The volume per atom and density of crystals that contain silicon

Calculations with PBEsol in VASP supplied the volume per atom and density of the 14 crystals that contain silicon shown in the table. Unlike the other columns, the mean atomic mass derives from the formula rather than from the calculations.

```
crystal              volume per atom (Å³)  density (g/cm³)  mean atomic mass (u)
Si2C (P3m1)                          12.6             2.98                 22.73
TiSiC2 (Cm)                          11.6             3.58                 24.99
NaSi (rock salt)                     24.1             1.76                 25.54
Si3Ge3N8 (P31c)                      11.4             4.31                 29.59
Co3Ni2Si10 (I4/mmm)                  12.6             5.05                 38.34
Co3NiSi8 (C2/m)                      12.6             5.07                 38.35
TiMoSi4 (F222)                       13.5             5.25                 42.69
AuSi2P3 (Imm2)                       18.9             5.06                 57.68
SrEuSi4 (I-4m2)                      20.8             4.68                 58.65
Ti2Mo2SiGe (P4mm)                    15.4             6.97                 64.72
W3MoSi8 (Immm)                       13.4             9.03                 72.68
Zr4Ta4SiCN4 (C222)                   13.8            10.22                 84.63
ScAuSi (P-62m)                       17.0             8.81                 90.00
Si5Pb3 (P3m1)                        25.9             6.10                 95.25
```

The density ranges from 1.76 g/cm³ for NaSi to 10.22 g/cm³ for Zr4Ta4SiCN4. On the whole, the mean atomic mass increases with the density, though the trend admits exceptions. Take Co3NiSi8 and SrEuSi4. The density of Co3NiSi8 is higher, 5.07 g/cm³ against 4.68 g/cm³, but its mean atomic mass, 38.35 u, is lower than that of SrEuSi4, 58.65 u. The volume per atom of SrEuSi4 is 20.8 Å³, against 12.6 Å³ for Co3NiSi8. This larger volume explains why SrEuSi4 is the less dense crystal even though its atoms are heavier on average.